Point defects in crystals that contain iron: outward shift of the neighbours and defect formation energy

The outward shift of the neighbours and defect formation energy given here for 7 point defects in crystals that contain iron are computed values. They come from PET-OMat-S calculations carried out with UPET 0.3.1.

| crystal | crystal structure | defect | mean outward shift of neighbours (Å) | defect formation energy (eV) |
|---|---|---|---|---|
| ZrFe2 | cubic Laves | Zr-on-Fe antisite, cell of 24 atoms | 0.1 | 2.47 |
| LaFe4P12 | Im-3 | Fe vacancy, cell of 33 atoms | 0.1 | 4.36 |
| FeCoB2 | Pmn2_1 | Co-on-Fe antisite, cell of 32 atoms | 0.0 | -0.01 |
| FeCo2Ni | I-4m2 | Co vacancy (site 1 of 2), cell of 31 atoms | 0.0 | 1.82 |
| FeCo2Pt | Pmmm | Fe-on-Pt antisite, cell of 32 atoms | 0.0 | 0.38 |
| Fe3N | P6_322 | N vacancy, cell of 23 atoms | -0.1 | 0.49 |
| Fe3Sn | Fm-3m | Fe-on-Sn antisite, cell of 32 atoms | -0.2 | -0.40 |

- Of all crystals listed, the Fe vacancy in LaFe4P12 has the highest defect formation energy (4.36 eV). The Fe-on-Sn antisite in Fe3Sn has the lowest defect formation energy (-0.40 eV).
- Crystals with a larger outward shift of the neighbours tend to have a higher defect formation energy. The trend is not strict.
- An example against the trend is the Co-on-Fe antisite in FeCoB2. Its outward shift of the neighbours of 0.0 Å exceeds the -0.1 Å of the N vacancy in Fe3N. Its defect formation energy of -0.01 eV is nonetheless lower than that of the N vacancy in Fe3N, which is 0.49 eV.

Each defect is neutral. The energies are computed with the pure elements as the source and sink of exchanged atoms.